The table below gives the Debye temperature and bulk modulus of 13 crystals that contain rhodium, calculated with MACE-MPA-0 in MACE.

| crystal | elastic Debye temperature (K) | bulk modulus (GPa) |
|---|---|---|
| Al4Rh3 (Cm) | 367.3 | 101 |
| Rh2P (antifluorite) | 454.4 | 234 |
| La3Rh3SnSb2 (Amm2) | 231.9 | 91 |
| Al3Rh2Ru (P-3m1) | 558.3 | 210 |
| PtRhSi (half-Heusler) | 343.8 | 204 |
| CoRh (Fd-3m) | 479.8 | 223 |
| Rh3IrSb4Se4 (R3) | 326.7 | 121 |
| Co3NiRh (Imm2) | 484.1 | 207 |
| ThRh (Cmcm) | 184.0 | 116 |
| RhRu3 (Cu3Au type) | 564.6 | 331 |
| Y2ZnRh (P4/mmm) | 270.2 | 79 |
| Rh3Mo (Cu3Au type) | 514.8 | 294 |
| PdRh2O4 (spinel) | 204.6 | 165 |

As a rule, the crystals with a higher Debye temperature also have a higher bulk modulus, though the rule is not strict. The tendency does not hold everywhere. Take Al4Rh3 and PdRh2O4: Al4Rh3 has the higher Debye temperature, 367.3 K against 204.6 K, but its bulk modulus of 101 GPa is lower than the 165 GPa of PdRh2O4.

Look also at Y2ZnRh and ThRh. The Debye temperature is higher for Y2ZnRh, with 270.2 K against 184.0 K for ThRh. The bulk modulus of Y2ZnRh, however, is lower: 79 GPa for Y2ZnRh against 116 GPa for ThRh. The bulk modulus runs from 79 GPa for Y2ZnRh up to 331 GPa for RhRu3.